## Density and lattice parameter a across crystals of the Cu3Au type that contain aluminium

Below, 11 crystals of the Cu3Au type that contain aluminium are compared by their density and lattice parameter a. Every entry is a calculated result, obtained with SevenNet-0 in SevenNet.

| crystal | density (g/cm³) | a (Å) |
|---|---|---|
| AlPt3 | 16.8 | 3.92 |
| Tb3Al | 7.7 | 4.77 |
| AlCu3 | 7.2 | 3.68 |
| TaAl3 | 6.8 | 4.00 |
| AlIn3 | 6.1 | 4.65 |
| LuAl3 | 5.7 | 4.21 |
| Al3Mo | 4.8 | 3.95 |
| Al3In | 4.2 | 4.27 |
| Al3Ni | 4.1 | 3.84 |
| TiAl3 | 3.4 | 3.98 |
| ScAl3 | 3.0 | 4.12 |

The lattice parameter a does not follow the density in any evident way. The lattice parameter a ranges from 3.68 Å for AlCu3 to 4.77 Å for Tb3Al.